Below are density and mean nearest-neighbour distance for 8 crystals of three elements. These are calculated values, obtained with PBE+D3(BJ) in VASP. The mean atomic mass needs no calculation. It is fixed by the formula.

```
crystal          density (g/cm³)  mean atomic mass (u)  mean nearest-neighbour distance (Å)
InAgI4 (P2/m)                5.8                   122                                 2.94
Zr2I3Br3 (Pm)                4.9                   100                                 2.77
Mg2BrCl3 (C2/m)              2.8                    39                                 2.53
As2Se2S (C2/m)               5.1                    68                                 2.50
PdPtSe2 (C2/m)              10.0                   115                                 2.44
Mo2SeS3 (Cm)                 5.7                    61                                 2.42
Zn5CdS6 (Amm2)               3.8                    53                                 2.25
Al2CO (R3m)                  3.0                    20                                 1.91
```

A higher density tends to go with a higher mean atomic mass. This is a tendency, not a strict rule. Mo2SeS3 and Zr2I3Br3 go against this tendency. Mo2SeS3 has the higher density of the two (5.7 g/cm³ against 4.9 g/cm³). Yet its mean atomic mass is lower: 61 u against 100 u. Density equals mean atomic mass over volume per atom. For Zr2I3Br3 the mass is larger, but the volume per atom is also larger: 33.8 Å³ compared with 17.9 Å³ for Mo2SeS3. The volume wins, so Zr2I3Br3 is less dense. The highest density is found for PdPtSe2, with 10.0 g/cm³. The lowest is found for Mg2BrCl3, with 2.8 g/cm³. Splitting the table, the 3 crystals that contain selenium average 6.9 g/cm³ in density. The others average 4.1 g/cm³.